The table lists band gaps for 8 crystals that contain tin, calculated with G0W0@PBE in ABINIT. Prior to these calculations, all structures were relaxed with PBE+D3(BJ). The mean atomic mass follows from the chemical formula and is therefore not an output of the calculations.

```
crystal           band gap (eV)  mean atomic mass (u)
HfSnS4 (P3m1)               2.0                 70.91
ZrSnS4 (P3m1)               1.7                 56.36
HfSnSe2S2 (P3m1)            1.3                 86.54
TiSnS4 (P3m1)               1.3                 49.14
SnSeS (P6_3mc)              1.2                 76.58
HfSnSe4 (P-3m1)             0.9                102.18
ZrSnSe4 (P3m1)              0.9                 87.64
ZrSnSe4 (P-3m1)             0.7                 87.64
```

The largest value of band gap is found for HfSnS4, the smallest for ZrSnSe4 (P-3m1). The two values are 2.0 eV and 0.7 eV. In general, where the band gap is larger, the mean atomic mass is lower. HfSnS4 and TiSnS4 deviate from this tendency. HfSnS4 has the larger band gap of the two (2.0 eV against 1.3 eV), yet its mean atomic mass is higher than that of TiSnS4 (70.91 u against 49.14 u). Averaged over the 5 crystals that contain selenium, the band gap is 1.0 eV. Averaged over the rest, it is 1.7 eV.